In this exercise we look at 6 sheets that contain bismuth. For each one, the interlayer binding energy, mean nearest-neighbour distance and minimum direct gap were calculated with r2SCAN+D3(BJ), using VASP.

```
crystal                       form  binding energy of the two layers (J/m²)  mean nearest-neighbour distance (Å)  minimum direct gap (eV)
Bi2TeSe2   turned 180°, Se over Se                                    0.172                               2.9383                      1.5
Bi2S3           parallel, S over S                                    0.173                               2.7720                      1.5
BiSbTeSe2  turned 180°, Se over Se                                    0.179                               2.8956                      1.2
BiSbSe3       parallel, Se over Sb                                    0.291                               2.8539                      0.7
Bi2Te2S     turned 180°, Te over S                                    0.298                               3.0154                      1.0
Bi2Te2Se   turned 180°, Te over Te                                    0.307                               3.0176                      0.9
```

Here the two properties run against each other: where the minimum direct gap is larger, the interlayer binding energy is usually lower. A departure from this is found for Bi2Te2S and BiSbSe3. Although the minimum direct gap of Bi2Te2S is larger (1.0 eV versus 0.7 eV), its interlayer binding energy is higher (0.298 J/m² versus 0.291 J/m²).